The values in this table were calculated, not taken from elsewhere: band gap, density and onset of strong absorption for 12 crystals that contain zinc, from r2SCAN runs in VASP 6.6.1.

```
crystal    structure  band gap (eV)  density (g/cm³)  onset of absorption above 10 per μm (eV)
Mg4ZnSnO6      P-3m1           0.48              5.1                                     1.021
ZnCu2GeS4        I-4           1.03              4.4                                     1.831
Mg2ZnAs2        P3m1           0.95              4.4                                     2.260
Mg3ZnSe4       P-43m           2.81              3.7                                     3.814
Zn2GeO4        I-42d           2.52              5.2                                     3.977
ZnS           P6_3mc           2.76              4.1                                     4.179
ZnGeO3           R3c           2.38              6.5                                     4.238
ZnCdC2N4       P-3m1           2.67              4.5                                     4.403
Zn4SiGeO8        I-4           2.93              5.0                                     4.412
Mg3ZnS4        P-43m           3.59              2.5                                     4.531
ZnGeO3           R-3           3.12              6.2                                     4.679
ZnSiO3           R3c           4.53              5.6                                     6.192
```

The lowest onset of strong absorption belonged to Mg4ZnSnO6 (1.021 eV) and the highest onset of strong absorption to ZnSiO3 (6.192 eV). Crystals with a larger band gap mostly had a higher onset of strong absorption as well. Mg3ZnSe4 and ZnGeO3 (R3c) did not fit this. The band gap of Mg3ZnSe4 was larger (2.81 eV against 2.38 eV), but its onset of strong absorption was lower, 3.814 eV against 4.238 eV. I split the table into the 4 crystals that contain magnesium and the remainder. The mean onset of strong absorption was 2.906 eV for the first group and 4.239 eV for the second.